**Crystals of space group I4/mmm: density of states near the Fermi level, degree of spin polarisation near the Fermi level and maximum atomic spin moment**

For 13 crystals of space group I4/mmm, FLEUR MaX-R8.1 calculations at the LDA (VWN) level give the density of states near the Fermi level, degree of spin polarisation near the Fermi level and maximum atomic spin moment shown below. The structures used here were relaxed with PBEsol in advance.

```
crystal,DOS within 0.2 eV of the Fermi level (states/eV per atom),degree of spin polarisation (%),max. spin moment of an atom (μB)
Co2NiCu,1.19,70.8,1.6
Ni3Cu4,0.91,37.9,0.4
Ce2CuO4,1.56,73.5,0.6
ZrFe2Sn2,0.99,52.2,2.3
YFe2Ge2,1.03,35.1,0.4
CoCu2,0.89,59.0,1.5
Pr2CuO4,2.57,97.4,1.7
FeCo2Ni,1.06,54.5,2.5
Fe3Ni2,1.57,67.5,2.6
Co2NiPt,1.16,65.9,1.7
Co2NiAg,1.34,77.0,1.7
CoPt2,1.01,40.4,1.9
GdRu2Si2,0.55,12.4,7.0
```

Density of states near the Fermi level ranges from 0.55 states/eV per atom for GdRu2Si2 to 2.57 states/eV per atom for Pr2CuO4. A higher density of states near the Fermi level tends to go with a higher degree of spin polarisation near the Fermi level. YFe2Ge2 and CoCu2 break the pattern. The density of states near the Fermi level of YFe2Ge2 is higher (1.03 states/eV per atom against 0.89 states/eV per atom), but its degree of spin polarisation near the Fermi level is lower (35.1 % against 59.0 %).